# A table of defect formation energy and outward shift of the neighbours for gallium vacancies

For 8 gallium vacancies, the following table gives the defect formation energy and outward shift of the neighbours as calculated with PET-OMat-S+D3(BJ) in UPET.

| crystal | crystal structure | defect | defect formation energy (eV) | mean outward shift of neighbours (Å) |
|---|---|---|---|---|
| Ga7InSe8 | Cm | Ga vacancy (site 2 of 7), cell of 31 atoms | 1.8 | −0.59 |
| Ga2In2TeSe3 | P3m1 | Ga vacancy (site 2 of 2), −3% biaxial strain in the (0001) plane, cell of 31 atoms | 1.9 | −0.59 |
| GaIn3Se4 | P3m1 | Ga vacancy (site 2 of 2), cell of 47 atoms | 1.9 | −0.57 |
| Ga4TeSe2S | P3m1 | Ga vacancy (site 3 of 4), cell of 31 atoms | 1.2 | −0.23 |
| Ga3As2P | P3m1 | Ga vacancy (next to 1 As and 3 P), +0.5% biaxial strain in the (0001) plane, cell of 23 atoms | 3.8 | −0.15 |
| GaN | zinc blende | Ga vacancy, cell of 31 atoms | 7.7 | 0.19 |
| Al2GaP3 | Cm | Ga vacancy (site 2 of 2), cell of 23 atoms | 3.6 | 0.23 |
| Ga2CdO4 | spinel | Ga vacancy, cell of 27 atoms | 8.8 | 0.24 |

On the whole, crystals with a larger outward shift of the neighbours also have a higher defect formation energy, though not every pair follows this. Not every crystal fits, though. The Ga vacancy in Ga4TeSe2S has a larger outward shift of the neighbours than the Ga vacancy in Ga2In2TeSe3 (−0.23 Å against −0.59 Å), yet a lower defect formation energy (1.2 eV against 1.9 eV). The mean defect formation energy is 1.7 eV among the 4 crystals that contain selenium, compared with 6.0 eV among the rest. Of all the crystals in the table, the Ga vacancy in Ga2CdO4 has the highest defect formation energy at 8.8 eV, while the Ga vacancy in Ga4TeSe2S has the lowest defect formation energy at 1.2 eV.